# Calculated density, mean nearest-neighbour distance and density of states near the Fermi level of crystals that contain nitrogen

In this section I turn to 11 crystals that contain nitrogen. Their density, mean nearest-neighbour distance and density of states near the Fermi level, as listed below, come from calculations with PBEsol that I carried out in CP2K.

| crystal | density (g/cm³) | mean nearest-neighbour distance (Å) | DOS within 0.2 eV of the Fermi level (states/eV per atom) |
|---|---|---|---|
| Ti2MoN3 (I4/mmm) | 6.8 | 2.103 | 0.525 |
| Sn2SN (P4/mmm) | 5.9 | 2.706 | 0.621 |
| TaMoCN (P4/mmm) | 12.2 | 2.163 | 0.512 |
| HfTiMo2N4 (Pmm2) | 9.8 | 2.142 | 0.283 |
| Ti3N (P6_322) | 4.8 | 2.058 | 0.589 |
| Cd2Ni3Pd3N2 (P4mm) | 9.7 | 2.112 | 0.595 |
| Al2GaInAs3N (Amm2) | 4.8 | 2.262 | 0.179 |
| HfTiRu2N2 (Pm) | 10.3 | 2.068 | 0.515 |
| TiWN2 (P4/mmm) | 11.2 | 2.117 | 0.495 |
| NbN (Cm) | 7.6 | 2.089 | 0.392 |
| Zr2N (rutile) | 6.9 | 2.251 | 0.507 |

HfTiMo2N4 and Cd2Ni3Pd3N2 have nearly the same density, 9.8 g/cm³ and 9.7 g/cm³, but clearly different densities of states near the Fermi level: 0.283 states/eV per atom and 0.595 states/eV per atom. Between density and density of states near the Fermi level the table shows no evident connection.

Some of these crystals exist only on paper, and calculations of this kind cannot settle whether all of them can be made.